Lattice parameter a, bulk modulus, elastic constant C44 and formation energy of crystals of space group P6_3mc that contain tellurium

The table lists the lattice parameter a, bulk modulus, elastic constant C44 and formation energy of 7 crystals of space group P6_3mc that contain tellurium. All values were calculated with PBE+D3(BJ) in the unnamed plane-wave code.

| crystal | a (Å) | bulk modulus (GPa) | C44 (GPa) | formation energy (eV/atom) |
|---|---|---|---|---|
| TiTeS | 3.488 | 37.59 | 7.47 | -0.9660 |
| HfTeS | 3.670 | 35.04 | 8.83 | -1.0871 |
| GaInTe2 | 4.187 | 24.43 | 9.75 | -0.2681 |
| GaTe | 4.082 | 26.80 | 10.97 | -0.3070 |
| ReTeS | 3.236 | 58.20 | 21.47 | -0.1056 |
| MoTeS | 3.318 | 59.05 | 27.53 | -0.5986 |
| WTeS | 3.319 | 60.65 | 28.58 | -0.4625 |

Where the elastic constant C44 is higher, the bulk modulus is mostly higher too. Not every crystal fits. GaInTe2 has the higher elastic constant C44 (9.75 GPa, against 7.47 GPa for TiTeS) but the lower bulk modulus (24.43 GPa, against 37.59 GPa). The elastic constant C44 is highest for WTeS, at 28.58 GPa, and lowest for TiTeS, at 7.47 GPa.